The table below lists 10 sheets that contain cobalt with their maximum atomic spin moment and work function. All values were calculated with rev-vdW-DF2 in VASP.

```
crystal           form  max. spin moment of an atom (μB)  work function (eV)
FeCoP2S6      2 layers                               3.0                 5.3
CoH2O2        2 layers                               2.6                 2.2
CoSnCl6   single layer                               2.5                 6.5
CoNiBr4       2 layers                               2.4                 6.0
CoNiI4        2 layers                               1.1                 5.0
CoI2      single layer                               0.9                 4.8
CoBi2Se4  single layer                               0.9                 4.8
CoSb2Te4      2 layers                               0.8                 4.2
CoC2S2N2  single layer                               0.8                 4.8
CoO2      single layer                               0.8                 7.9
```

For these crystals, the work function and the maximum atomic spin moment appear to be unrelated.